### Density and maximum zone-centre phonon frequency without LO shift for crystals of space group I4/mmm that contain nitrogen

Given below: density and maximum zone-centre phonon frequency without LO shift of 15 crystals of space group I4/mmm that contain nitrogen. All values were calculated with PBE, using VASP.

```
crystal    density (g/cm³)  max. phonon at Γ, no LO shift (cm⁻¹)
SrN2                 4.110                                  1536
Sc3Al2N5             4.099                                   774
Sc4AlN5              4.169                                   748
Sc2AlN3              4.122                                   701
Sc4GaN5              4.714                                   679
Y2Sc2InN5            5.683                                   622
Sc4InN5              5.106                                   616
HfTi2N3              8.387                                   597
YAlIn2N4             6.658                                   580
YSc2N3               4.812                                   574
Hf3CN2              13.314                                   568
TiNb2N3              7.323                                   562
Zr5CN4               7.061                                   541
Zr2HfN3              9.305                                   496
Sr4N2O               4.253                                   421
```

In most cases, the crystal with the higher maximum zone-centre phonon frequency without LO shift has the lower density. Counterexample: HfTi2N3 and Sr4N2O. Maximum zone-centre phonon frequency without LO shift: 597 cm⁻¹ and 421 cm⁻¹. Density: 8.387 g/cm³ and 4.253 g/cm³. So HfTi2N3 has the higher maximum zone-centre phonon frequency without LO shift and yet the higher density.